The Fermi velocity and density of states near the Fermi level of 7 crystals of the Cu3Au type were calculated with revPBE, using Elk, and are collected in the table. Before these calculations, all structures were relaxed with PBEsol.

| crystal | mean Fermi velocity (×10⁵ m/s) | DOS within 0.2 eV of the Fermi level (states/eV per atom) |
|---|---|---|
| TiAl3 | 5.1 | 0.58 |
| Al3Ag | 12.9 | 0.34 |
| Cu3Au | 8.5 | 0.29 |
| Al3Au | 12.4 | 0.36 |
| Al3Cu | 12.1 | 0.36 |
| Ti3Hg | 2.2 | 1.23 |
| HgPd3 | 3.5 | 0.97 |

- The lowest density of states near the Fermi level in the table is that of Cu3Au (0.29 states/eV per atom), and the highest density of states near the Fermi level is that of Ti3Hg (1.23 states/eV per atom).
- Crystals with a higher Fermi velocity tend to have a lower density of states near the Fermi level.
- Comparing Al3Au with Cu3Au gives a counterexample. The Fermi velocity of Al3Au (12.4 ×10⁵ m/s) exceeds that of Cu3Au (8.5 ×10⁵ m/s), while the density of states near the Fermi level of Al3Au (0.36 states/eV per atom) is higher than that of Cu3Au (0.29 states/eV per atom).
- For the 4 crystals that contain aluminium, the density of states near the Fermi level averages 0.41 states/eV per atom. The other crystals average 0.83 states/eV per atom.
- Along Al3Cu 0.36 states/eV per atom, Al3Ag 0.34 states/eV per atom, Al3Au 0.36 states/eV per atom, where one element descends its group in the periodic table, the density of states near the Fermi level shows no uniform direction.